The following table covers 10 crystals that contain iron. It shows their calculated net spin moment per atom and formation energy, obtained with PBE in VASP 6.6.1. One column needs no calculation at all. The mean atomic mass comes straight from the chemical formula.

| crystal | structure | mean atomic mass (u) | net moment per atom (μB) | formation energy (eV/atom) |
|---|---|---|---|---|
| LaFe2BiO6 | R3 | 56 | 0.00 | -1.825 |
| Nb4Fe4Si7 | I4/mmm | 53 | 0.06 | -0.613 |
| Hf9FeRe4 | P6_3/mmc | 172 | 0.00 | -0.308 |
| La4Fe7Si6 | Im-3m | 66 | 0.24 | -0.307 |
| Al2Fe3B | P4_332 | 39 | 0.81 | -0.243 |
| FeMoGe2 | P2_1 | 74 | 0.46 | -0.055 |
| Mn2FeIr | Heusler | 89 | 1.77 | -0.029 |
| Y6Mn14Fe9 | Fm-3m | 62 | 0.07 | 0.021 |
| Fe2CoNi | P4mm | 57 | 1.83 | 0.022 |
| Fe2CoPd | Cmmm | 69 | 1.86 | 0.042 |

For most crystals here, the formation energy and the net spin moment per atom change in the same direction. A higher formation energy usually comes with a larger net spin moment per atom. Y6Mn14Fe9 and Al2Fe3B go against this tendency. Y6Mn14Fe9 has the higher formation energy of the two (0.021 eV/atom and -0.243 eV/atom), but its net spin moment per atom of 0.07 μB is smaller than that of Al2Fe3B, which is 0.81 μB. The highest formation energy in this set belongs to Fe2CoPd, and the lowest formation energy belongs to LaFe2BiO6. Their values are 0.042 eV/atom and -1.825 eV/atom.